Listed: density of states near the Fermi level, mean nearest-neighbour distance and band gap of 7 crystals of space group R3m. All values were calculated with GFN1-xTB in tblite.

```
crystal   DOS within 0.2 eV of the Fermi level (states/eV per atom)  mean nearest-neighbour distance (Å)  band gap (eV)
Ge9Pb                                                          0.08                                2.516           0.00
Si2Ge5Sn                                                       0.06                                2.485           0.00
GaB4As5                                                        0.08                                2.089           0.00
AlB4As5                                                        0.06                                2.080           0.00
B2AsN                                                          0.03                                1.724           0.00
Si5Ge4Sn                                                       0.08                                2.456           0.00
B5As4N                                                         0.03                                1.907           0.00
```

Ge9Pb has the largest mean nearest-neighbour distance (2.516 Å) and B2AsN the smallest mean nearest-neighbour distance (1.724 Å). As a rule, the mean nearest-neighbour distance rises with the density of states near the Fermi level in this table. An exception is GaB4As5: its density of states near the Fermi level is higher than that of Si2Ge5Sn (0.08 states/eV per atom against 0.06 states/eV per atom), yet its mean nearest-neighbour distance is smaller (2.089 Å against 2.485 Å).